Calculated band gap, maximum zone-centre phonon frequency without LO shift, minimum optical phonon frequency and volume per atom of crystals that contain oxygen

Below are the band gap, maximum zone-centre phonon frequency without LO shift, minimum optical phonon frequency and volume per atom of 7 crystals that contain oxygen. They were calculated, not measured. The method was MS2, and the program was VASP 6.6.1.

```
crystal	band gap (eV)	max. phonon at Γ, no LO shift (cm⁻¹)	min. optical phonon at Γ (cm⁻¹)	volume per atom (Å³)
GeSnO4 (Cmmm)	1.299	800.55	123	10.819
SnO2 (rutile)	1.393	761.07	110	12.122
HfSnO4 (Cmmm)	2.732	779.45	119	12.264
La2O3 (P-3m1)	4.009	440.00	101	16.181
LaLuO3 (R-3c)	4.177	652.81	-113	14.636
ZrHfO4 (P-4m2)	4.611	660.50	79	11.073
SiO2 (rutile)	6.184	949.22	226	7.792
```

Crystals with a higher maximum zone-centre phonon frequency without LO shift mostly have a higher minimum optical phonon frequency as well. An exception appears with LaLuO3 and La2O3. With 652.81 cm⁻¹, LaLuO3 has the higher maximum zone-centre phonon frequency without LO shift, while La2O3 has 440.00 cm⁻¹. The minimum optical phonon frequency of LaLuO3, -113 cm⁻¹, is lower than the 101 cm⁻¹ of La2O3. In the table, a minus sign marks a frequency as imaginary. Any imaginary frequency means the structure is not stable as given.